Calculations with PBEsol in CP2K 2026.2 supply the densities of states near the Fermi level of the 17 crystals that contain bismuth gathered in the following table. Mean atomic masses are taken from the formula rather than from the calculations.

```
crystal,structure,mean atomic mass (u),DOS within 0.2 eV of the Fermi level (states/eV per atom)
GaBi,zinc blende,139.35,0.118
LaLuBiAs,R3m,149.45,0.198
TaSn2BiO6,P4/mmm,72.33,0.236
LiBi,P4/mmm,107.96,0.322
InCu4Bi,P-6m2,96.33,0.328
BiSbO4,P-4m2,65.79,0.334
TiAlBi2O6,R3,58.88,0.334
NaTa2BiO6,Fm-3m,68.99,0.340
LaTi2BiO6,R32,53.96,0.381
Au3Bi2,P-3m1,201.77,0.414
ScTi2BiO6,R3,44.57,0.465
BiFeO3,R3m,62.56,0.482
GaNiIrBi,Pmn2_1,132.40,0.515
Pt3Bi2,P-3m1,200.64,0.546
BiFeO3,R3c,62.56,0.561
Ni4Bi3Sb,P-6m2,122.93,0.633
BiSe,rock salt,143.98,0.705
```

Within this set, knowing the density of states near the Fermi level gives no clear indication of the mean atomic mass. With 0.705 states/eV per atom, BiSe has the highest density of states near the Fermi level in the table, and GaBi has the lowest, at 0.118 states/eV per atom.